A comparison of change in volume per atom and substitution energy in indium-doped crystals that contain oxygen

The table below lists the change in volume per atom and substitution energy of 10 indium-doped crystals that contain oxygen. All values were calculated with PET-OMat-S in UPET 0.3.1.

```
crystal    crystal structure                      defect  change in volume (%)  substitution energy (eV)
Li2SiO3               Cmc2_1  In-doped, cell of 36 atoms                  5.36                      6.78
Hf2GeO6                 C222  In-doped, cell of 36 atoms                  3.12                      2.83
Si2SnO6                   C2  In-doped, cell of 36 atoms                  0.15                      1.63
MgZnAl4O8                 Cm  In-doped, cell of 28 atoms                  3.47                      3.12
Ga2O3                   R-3c  In-doped, cell of 40 atoms                  1.94                      1.02
Ti3PbO7               P2_1/m  In-doped, cell of 44 atoms                 −1.19                      0.28
Al2O3                    R-3  In-doped, cell of 40 atoms                  3.45                      4.84
Zn2SiSnO6                 R3  In-doped, cell of 40 atoms                  1.30                      0.84
HfSi2SnO8              I-4m2  In-doped, cell of 36 atoms                  4.39                      7.05
Na2ZnGeO4               C2/m  In-doped, cell of 32 atoms                  3.65                      1.04
```

In-doped Li2SiO3 has the largest change in volume per atom in the table (5.36 %), while the smallest change in volume per atom belongs to In-doped Ti3PbO7 (−1.19 %). There is a general tendency for the substitution energy and the change in volume per atom to rise together, so a higher substitution energy usually comes with a larger change in volume per atom. In-doped Hf2GeO6 and In-doped Na2ZnGeO4 go against this tendency. In-doped Hf2GeO6 has the higher substitution energy of the two (2.83 eV against 1.04 eV), but its change in volume per atom (3.12 %) is smaller than that of In-doped Na2ZnGeO4 (3.65 %). Another case that does not fit is the comparison of In-doped Si2SnO6 with In-doped Ga2O3. Here In-doped Si2SnO6 reaches a higher substitution energy of 1.63 eV, compared with 1.02 eV for In-doped Ga2O3, and yet its change in volume per atom of 0.15 % is smaller than the 1.94 % of In-doped Ga2O3.

The defects are neutral, and their energies are given for atoms exchanged with the pure elements.